### Calculated electron affinity and ionisation energy of films that contain tin

Below are 9 films that contain tin with their electron affinity and ionisation energy. Each value was computed in SIESTA at the PBE level. Structures come from an earlier relaxation with LDA.

```
crystal            crystal structure             film  electron affinity (eV)  ionisation energy (eV)
SnSiO4(010)                     Cmmm            6.4 Å                   5.651                   7.481
SiGeSnN4(010)                 P2_1/m            6.2 Å                   4.982                   5.691
CdSnO3(0001)                     R-3           14.8 Å                   4.541                   6.169
MgSnN2(11-20)                    R3m            5.1 Å                   4.479                   4.602
Si2GeSnC2(11-20)                P3m1            3.5 Å                   4.001                   4.579
Ge2SnTe2Se(11-20)               P3m1            4.1 Å                   3.737                   4.446
GeSn(11-20)                     R-3m  8.5 Å, H-capped                   3.686                   4.382
ZrHfNi2Sn2(11-20)                R3m            4.2 Å                   3.521                   3.868
SnPb4Se5(100)                 I4/mmm            4.3 Å                   3.151                   4.546
```

In most cases, where the electron affinity is larger, the ionisation energy is higher. Compare GeSn(11-20) and SnPb4Se5(100). GeSn(11-20) has the larger electron affinity, 3.686 eV against 3.151 eV. Its ionisation energy, 4.382 eV, is still lower than the 4.546 eV of SnPb4Se5(100). CdSnO3(0001) and MgSnN2(11-20) have nearly the same electron affinity, 4.541 eV and 4.479 eV. Their ionisation energy differs clearly: 6.169 eV against 4.602 eV.